**Band gap, ionisation energy and electron affinity of sheets that contain bismuth**

The band gap, ionisation energy and electron affinity given here for 8 sheets that contain bismuth are calculated values (HSE06+D3(BJ), VASP). All crystal structures were relaxed beforehand with PBE+D3(BJ).

| crystal | form | band gap (eV) | ionisation energy (eV) | electron affinity (eV) |
|---|---|---|---|---|
| BiSbBr6 | 2 layers | 3.150 | 7.248 | 4.098 |
| BiI3 | 4 layers | 3.053 | 6.897 | 3.844 |
| Bi2S3 | parallel, S over Bi | 1.422 | 6.541 | 5.119 |
| BiSbS3 | 2 layers | 1.068 | 6.066 | 4.998 |
| Bi2Se2S | turned 180°, Se over Bi | 1.009 | 5.946 | 4.937 |
| BiSb3Te6 | single layer | 1.119 | 5.264 | 4.146 |
| Bi2Te3 | 3 layers | 0.761 | 5.149 | 4.388 |
| Bi3SbTe6 | 2 layers | 0.785 | 5.122 | 4.337 |

With some exceptions, the crystals with a larger band gap are also those with a higher ionisation energy. BiSb3Te6 and BiSbS3 do not follow this trend. BiSb3Te6 has the larger band gap (1.119 eV against 1.068 eV), but its ionisation energy is lower (5.264 eV against 6.066 eV). Of the crystals in the table, BiSbBr6 has the highest ionisation energy (7.248 eV) and Bi3SbTe6 the lowest ionisation energy (5.122 eV).